Here are calculated values for 8 crystals of space group Imm2 that contain germanium, covering band gaps, obtained with LAK using VASP. These calculations start from structures that had already been relaxed with PBEsol. Unlike the other columns, the mean atomic mass is simply worked out from the formula.

| crystal | mean atomic mass (u) | band gap (eV) |
|---|---|---|
| GePb3C2 | 119.7 | 0.00 |
| CoNiRuGe6 | 72.7 | 0.00 |
| SiGe5 | 65.2 | 0.98 |
| SiGe2 | 57.8 | 1.07 |
| Mg6SiGeSn | 40.6 | 0.48 |
| SiGe2SnO8 | 35.0 | 2.88 |
| Si7Ge3C4 | 33.0 | 0.00 |
| Si3GeC2 | 30.2 | 0.00 |

Comparing the mean atomic mass with the band gap row by row, no consistent pattern shows up. Taking only the 3 crystals that contain carbon, the average band gap is 0.00 eV, compared with 1.08 eV for those that do not. As with any calculation of this kind, it remains open whether all of these crystals can be made, and some of them exist only on paper.